We calculated the transverse speed of sound, bulk modulus, shear modulus and elastic constant C33 of 9 crystals that contain tellurium with PET-OMat-S, running the calculations in UPET. The table gathers the results.

| crystal | transverse speed of sound (km/s) | bulk modulus (GPa) | shear modulus (GPa) | C33 (GPa) |
|---|---|---|---|---|
| Mg2HgTe2S (P3m1) | 1.7 | 38 | 14.36 | 66 |
| Zn4TeSeS2 (P3m1) | 2.4 | 56 | 25.88 | 110 |
| CdPb4Te4Se (R3m) | 1.1 | 37 | 9.59 | 40 |
| GaAgTe2 (P-4m2) | 1.7 | 40 | 15.86 | 56 |
| Cd3Hg3TeS5 (P3m1) | 1.6 | 47 | 15.35 | 80 |
| Al2TeS (R-3m) | 2.4 | 54 | 24.76 | 69 |
| HgTe (P3_221) | 1.0 | 12 | 8.27 | 30 |
| Pb3TeSeS (P3m1) | 1.7 | 43 | 21.36 | 57 |
| MgHgTeSe (P4/mmm) | 1.9 | 51 | 23.88 | 74 |

Of all the crystals listed, Zn4TeSeS2 has the highest elastic constant C33 and HgTe the lowest elastic constant C33, with 110 GPa and 30 GPa. As a rough rule, crystals with a higher bulk modulus also tend to have a higher elastic constant C33. Not every pair follows this rule. Al2TeS has a higher bulk modulus than Cd3Hg3TeS5 (54 GPa against 47 GPa), yet its elastic constant C33 is lower: 69 GPa against 80 GPa. A mean elastic constant C33 of 76 GPa for the 5 crystals that contain sulfur stands against 50 GPa for all the others. It is worth remembering that not all of these crystals may be possible to make. Calculations like these cannot tell us that, and some exist only on paper.